### Point defects in crystals that contain selenium and their calculated maximum shift of a host atom, outward shift of the neighbours and defect formation energy

Calculations with LDA in VASP give the maximum shift of a host atom, outward shift of the neighbours and defect formation energy for the 13 point defects in crystals that contain selenium in the table below.

| crystal | crystal structure | defect | max. shift of a host atom (Å) | mean outward shift of neighbours (Å) | defect formation energy (eV) |
|---|---|---|---|---|---|
| Sn3Se5S | P3m1 | S-on-Se antisite (site 2 of 5), cell of 36 atoms | 0.04 | −0.023 | −0.284 |
| GeSeS | – | Se vacancy, sheet, cell of 35 atoms | 0.26 | 0.254 | 0.064 |
| ScBiTeSeS | – | Se-on-S antisite (next to 2 Bi and 4 Sc), sheet, cell of 20 atoms | 0.09 | 0.051 | 0.386 |
| SrSe2 | I4/mcm | Sr vacancy, cell of 23 atoms | 0.15 | −0.015 | 1.065 |
| Se | P3_121 | Se vacancy, cell of 26 atoms | 0.20 | −0.107 | 1.213 |
| PdTeSe | P3m1 | Pd vacancy, cell of 26 atoms | 0.36 | 0.218 | 1.647 |
| Ge2SeS | R3m | Ge-on-Se antisite, cell of 28 atoms | 0.16 | −0.126 | 1.703 |
| SrAu2Se4 | I4_1/a | Au vacancy, cell of 27 atoms | 0.96 | −0.437 | 1.744 |
| HfSiSe | P4/nmm | Si-on-Se antisite, −1% biaxial strain in the (001) plane, cell of 24 atoms | 0.04 | −0.027 | 2.277 |
| Sc2ZrAs2Se2 | Pmmm | Se vacancy (next to 2 Sc and 2 Zr), cell of 27 atoms | 0.16 | 0.162 | 2.872 |
| RbCaLi2Se4 | I4mm | Rb vacancy, cell of 31 atoms | 0.04 | −0.003 | 3.280 |
| CuBiSeO | P4/nmm | O vacancy, cell of 31 atoms | 0.21 | −0.040 | 3.856 |
| Mg4Te3Se | P3m1 | Mg vacancy (site 3 of 4), −1% biaxial strain in the (0001) plane, cell of 31 atoms | 0.49 | −0.108 | 4.729 |

In this table, the defect formation energy and the maximum shift of a host atom show no clear relation to each other.